We calculated the ionisation energy, electron affinity and minimum direct gap of 9 sheets that contain indium with r2SCAN+D3(BJ) in GPAW, and the table summarizes the results.

\begin{tabular}{lrrrr}
\hline
crystal & form & ionisation energy (eV) & electron affinity (eV) & minimum direct gap (eV) \\
\hline
In2S3 & 3 layers & 7.02 & 5.873 & 1.481 \\
In2Se3 & single layer & 6.51 & 5.737 & 1.011 \\
GaInS3 & 2 layers & 7.06 & 4.566 & 2.579 \\
Ga2In4TeSe5 & single layer & 5.75 & 4.228 & 1.524 \\
InBr3 & single layer & 7.65 & 4.062 & 3.619 \\
GaIn2Se3 & single layer & 6.17 & 4.010 & 2.241 \\
InSe & 4 layers & 5.66 & 3.994 & 1.796 \\
GaIn5Te3Se3 & single layer & 5.85 & 3.950 & 1.970 \\
InTe & turned 180°, Te over a hollow & 5.26 & 3.889 & 1.396 \\
\hline
\end{tabular}

Of all the crystals listed, In2S3 has the largest electron affinity, at 5.873 eV. The smallest value belongs to InTe, at 3.889 eV. Crystals with a larger electron affinity mostly have a higher ionisation energy as well, though this is a tendency and not a strict rule. Compare In2Se3 with InBr3. Although In2Se3 has the larger electron affinity (5.737 eV versus 4.062 eV), its ionisation energy of 6.51 eV is lower than the 7.65 eV of InBr3. Ga2In4TeSe5 is a further exception. Its electron affinity is larger than that of GaIn2Se3 (4.228 eV against 4.010 eV), yet its ionisation energy is lower than that of GaIn2Se3 (5.75 eV against 6.17 eV). Compare InBr3 and InSe. Their electron affinities are almost equal, 4.062 eV and 3.994 eV, while the ionisation energy is 7.65 eV for InBr3 and 5.66 eV for InSe. If we separate out the 3 crystals that contain tellurium, their mean electron affinity comes to 4.022 eV, against 4.707 eV for the rest.